Results for crystals that contain molybdenum: density, elastic constant C13, Poisson's ratio and bulk modulus

This brief records the density, elastic constant C13, Poisson's ratio and bulk modulus calculated for 11 crystals that contain molybdenum. All values came from PET-OMat-S calculations run in UPET. These calculations did not show whether all of these crystals can be made, and some exist only on paper.

| crystal | density (g/cm³) | C13 (GPa) | Poisson's ratio | bulk modulus (GPa) |
|---|---|---|---|---|
| NbMoN2 (P-3m1) | 8.523 | 202.87 | 0.2493 | 319.51 |
| Ta2CrMoP4 (P3m1) | 8.946 | 145.68 | 0.2457 | 194.45 |
| Al10CuMo (R-3) | 3.786 | 71.05 | 0.3656 | 102.85 |
| CrWMo2N4 (P-3m1) | 10.303 | 189.95 | 0.2512 | 324.78 |
| HfFe2MoSb2 (R3m) | 9.784 | 99.29 | 0.2847 | 139.67 |
| ZrMoN2 (P4/mmm) | 8.038 | 130.37 | 0.3501 | 272.13 |
| WMo2N3 (P6_3/mmc) | 11.450 | 217.32 | 0.2403 | 348.90 |
| Ti2NiMo (P4/mmm) | 7.049 | 92.16 | 0.3830 | 157.08 |
| MnAlMo (I4mm) | 7.258 | 137.24 | 0.2733 | 192.65 |
| W3Mo2N5 (P-6m2) | 13.117 | 254.99 | 0.3354 | 352.19 |
| Ni3Ag4Mo (R3m) | 9.819 | 85.13 | 0.3783 | 135.16 |

Across the table, the density ranged from 3.786 g/cm³ for Al10CuMo to 13.117 g/cm³ for W3Mo2N5. Crystals with a higher elastic constant C13 mostly had a higher density as well. MnAlMo (elastic constant C13 137.24 GPa, density 7.258 g/cm³) and Ni3Ag4Mo (elastic constant C13 85.13 GPa, density 9.819 g/cm³) did not fit: the crystal with the higher elastic constant C13 had the lower density. NbMoN2 and HfFe2MoSb2 did not follow the tendency either. Although NbMoN2 had the higher elastic constant C13, 202.87 GPa to 99.29 GPa, its density of 8.523 g/cm³ was lower than the 9.784 g/cm³ found for HfFe2MoSb2. For the 3 entries that contain tungsten, the mean density came to 11.623 g/cm³. For the others it came to 7.900 g/cm³.